Values of density of states near the Fermi level, volume per atom and formation energy in crystals of space group Imm2

For 14 crystals of space group Imm2, the table reports the density of states near the Fermi level, volume per atom and formation energy as calculated with PBE in VASP.

| crystal | DOS within 0.2 eV of the Fermi level (states/eV per atom) | volume per atom (Å³) | formation energy (eV/atom) |
|---|---|---|---|
| TiAl2Co2W | 1.3 | 13.35 | -0.309 |
| TiAl2Ni2W | 1.0 | 13.51 | -0.380 |
| Zn2CuO3 | 0.6 | 12.24 | -1.046 |
| InAu2Sb3 | 0.5 | 28.96 | -0.018 |
| LiYAlSi2 | 0.5 | 19.16 | -0.359 |
| Zr2Si3Ge3C2 | 0.4 | 17.27 | 0.097 |
| TaNb2CN2 | 0.3 | 11.04 | -0.896 |
| NaAlCuS3 | 0.3 | 18.23 | -0.461 |
| Zr2HfCN2 | 0.3 | 12.29 | -1.541 |
| SrAl2In2 | 0.3 | 26.01 | -0.216 |
| BaZn2Si2 | 0.3 | 21.07 | -0.212 |
| Ga2SbAs3 | 0.2 | 26.04 | -0.056 |
| CoNiPtSi6 | 0.2 | 14.10 | -0.432 |
| Zn5Se2S3 | 0.1 | 19.10 | -0.496 |

Crystals with a higher formation energy tend to have a larger volume per atom as well, though not in every case. Compared with Zn5Se2S3, TiAl2Co2W has a higher formation energy (-0.309 eV/atom against -0.496 eV/atom) and still a volume per atom that is smaller (13.35 Å³ against 19.10 Å³). A further exception involves Zr2Si3Ge3C2 and SrAl2In2: Zr2Si3Ge3C2 has the higher formation energy (0.097 eV/atom against -0.216 eV/atom), yet its volume per atom of 17.27 Å³ is smaller than the 26.01 Å³ of SrAl2In2. A mean volume per atom of 13.53 Å³ holds for the 3 crystals that contain carbon, against 19.25 Å³ for the rest. These calculations say nothing about whether every crystal listed here can be made, and some are known only on paper.